### Band gaps of crystals that contain zinc

The band gaps shown here were obtained from GLLB-SC calculations in GPAW for 12 crystals that contain zinc. For the geometry, structures that had previously been relaxed with r2SCAN were used. The mean atomic mass was not calculated in the runs. It was worked out from the chemical formula.

\begin{tabular}{lrrr}
\hline
crystal & structure & mean atomic mass (u) & band gap (eV) \\
\hline
Mg3ZnS4 & Cm & 33.3 & 5.0 \\
Sc4ZnCdO8 & F-43m & 34.7 & 5.6 \\
MgZn3O4 & Amm2 & 35.6 & 3.0 \\
MgZn5S6 & Pmm2 & 45.3 & 3.9 \\
ZnGe2SnN4 & Cm & 48.2 & 0.8 \\
Zn4SeS3 & Pmm2 & 54.6 & 3.1 \\
CdZnS2 & Cm & 60.5 & 2.9 \\
MgZn2TeSe2 & Cmc2\_1 & 73.4 & 2.0 \\
Mg3ZnTe4 & P-43m & 81.1 & 3.2 \\
MgZn2Te3 & Cm & 89.6 & 2.1 \\
MgZnHgTe3 & Imm2 & 112.2 & 1.4 \\
ZnCd3Te4 & P-43m & 114.1 & 1.4 \\
\hline
\end{tabular}

I found that a larger band gap usually went together with a lower mean atomic mass. An exception to this was Mg3ZnTe4: its band gap (3.2 eV) was larger than that of ZnGe2SnN4 (0.8 eV), but its mean atomic mass (81.1 u) was higher than that of ZnGe2SnN4 (48.2 u). Averaged over the 5 crystals that contain tellurium, the band gap was 2.0 eV. For the other crystals it was 3.5 eV.

These calculations did not show whether all of these crystals can actually be made, and some of them exist only on paper.